The calculations used PBEsol in Quantum ESPRESSO and cover 11 films that contain aluminium. For each, the table gives the ionisation energy and band gap.

| crystal | crystal structure | film | ionisation energy (eV) | band gap (eV) |
|---|---|---|---|---|
| Al2SiO5(001) | Cmcm | 9.1 Å | 7.96 | 5.162 |
| Al4SiO8(001) | C2/m | 22.1 Å | 6.58 | 2.657 |
| NaAlO2(11-20) | R-3m | 4.3 Å | 4.73 | 2.306 |
| Al2SbP(11-20) | P3m1 | 4.1 Å | 5.52 | 1.654 |
| AlGa2Sb2P(11-20) | P3m1 | 4.2 Å | 5.21 | 1.407 |
| AlB4As5(11-20) | R3m | 3.5 Å | 5.51 | 1.324 |
| AlBBiAs(11-20) | R3m | 3.9 Å | 4.99 | 1.053 |
| Al3AsP2(010) | Imm2 | 11.8 Å | 5.51 | 0.951 |
| Al3Ga2Sb4P(11-20) | R3m | 8.5 Å | 4.86 | 0.672 |
| AlGa2Sb3(010) | Imm2 | 19.5 Å | 4.61 | 0.471 |
| AlGa2As2N(100) | I-4m2 | 3.7 Å | 4.83 | 0.436 |

A larger band gap generally goes with a higher ionisation energy, although not in every case. A departure from this pattern appears for NaAlO2(11-20) and Al3AsP2(010). The band gap is larger for NaAlO2(11-20) (2.306 eV) than for Al3AsP2(010) (0.951 eV), yet the ionisation energy is lower for NaAlO2(11-20) (4.73 eV) than for Al3AsP2(010) (5.51 eV). Across the table, the ionisation energy spans from 4.61 eV for AlGa2Sb3(010) up to 7.96 eV for Al2SiO5(001).